**Crystals of space group P31m: Poisson's ratio, Young's modulus and longitudinal speed of sound**

The following table reports calculated Poisson's ratio, Young's modulus and longitudinal speed of sound for 16 crystals of space group P31m. The calculations were made with PET-OMAD-S, and UPET was used throughout.

\begin{tabular}{lrrr}
\hline
crystal & Poisson's ratio & Young's modulus (GPa) & longitudinal speed of sound (km/s) \\
\hline
Al5BN6 & 0.24 & 336 & 10.9 \\
Y2Sc3Al3InN9 & 0.24 & 313 & 8.3 \\
YSc3Al3In2N9 & 0.24 & 310 & 8.1 \\
Al2In3BN6 & 0.30 & 201 & 6.9 \\
Ti5NbC3 & 0.29 & 176 & 6.7 \\
Al3Ga3As5N & 0.27 & 106 & 5.3 \\
Al6As5N & 0.28 & 106 & 6.0 \\
PdSiGe & 0.34 & 102 & 4.7 \\
Al2GaAg3S6 & 0.33 & 83 & 5.0 \\
Zn6TeS5 & 0.31 & 82 & 4.9 \\
MgZn5Te3S3 & 0.32 & 58 & 4.2 \\
AlGa3In2Sb6 & 0.28 & 58 & 3.7 \\
Sr3Zn6Sb3AsP2 & 0.32 & 57 & 3.9 \\
Sr3Zn6Sb3As2P & 0.33 & 56 & 3.8 \\
Cd3Hg3TeSe2S3 & 0.38 & 38 & 3.3 \\
Cd5HgTe6 & 0.36 & 34 & 3.0 \\
\hline
\end{tabular}

The mean Poisson's ratio is 0.26 for the 6 crystals that contain nitrogen, as against 0.33 for the rest of the table. The Poisson's ratio generally decreases as the Young's modulus increases. Where the Young's modulus is higher, the Poisson's ratio is for the most part lower. An exception is found in PdSiGe and MgZn5Te3S3. The Young's modulus of PdSiGe is higher (102 GPa against 58 GPa), but its Poisson's ratio, at 0.34, is higher than that of MgZn5Te3S3, at 0.32.